We calculated the bulk modulus, minimum optical phonon frequency and mean nearest-neighbour distance of 18 crystals of space group P-3m1 with PBE. The calculations were run in the unnamed code. The results are in the table.

```
crystal,bulk modulus (GPa),min. optical phonon at Γ (cm⁻¹),mean nearest-neighbour distance (Å)
Cs2RbGe3I9,18.05,-88,3.239
ZnPb2Te2Se,45.46,-32,3.015
V2In4O7,31.56,-26,1.996
ScGaAu2Se4,51.26,13,2.483
ScGaAu2S4,65.38,24,2.357
K3IBr2,12.37,44,3.407
ScInCu2O4,128.12,45,1.922
CuAg3Sn4,64.02,46,2.767
Ti3Ta3Cu2Ru4,208.21,50,2.684
ScGaCu2O4,139.60,52,1.906
Mn3Ga2InNi6,147.62,58,2.485
ScAlCu2O4,146.99,62,1.900
CuPd3Sn4,96.28,62,2.735
LaLuAl2O6,159.86,84,1.956
LaYAl2O6,156.13,99,1.959
LaScAl2O6,164.48,105,1.947
Sc2VN3,233.22,158,2.164
NbMoN2,326.90,188,2.198
```

There is a trend in the table. Crystals with a higher bulk modulus tend to have a higher minimum optical phonon frequency. An exception is Ti3Ta3Cu2Ru4. Its bulk modulus is higher than that of ScAlCu2O4, at 208.21 GPa against 146.99 GPa. Its minimum optical phonon frequency is lower, though, at 50 cm⁻¹ against 62 cm⁻¹. The bulk modulus is highest for NbMoN2, at 326.90 GPa. It is lowest for K3IBr2, at 12.37 GPa. We can follow one element down its group: ScAlCu2O4 146.99 GPa, ScGaCu2O4 139.60 GPa, ScInCu2O4 128.12 GPa. The bulk modulus drops from each crystal to the next. We write imaginary phonon frequencies as negative numbers in the table. Such a frequency means that the structure is not stable in this form. These calculations do not show whether all of these crystals can be made. Some of them exist only on paper.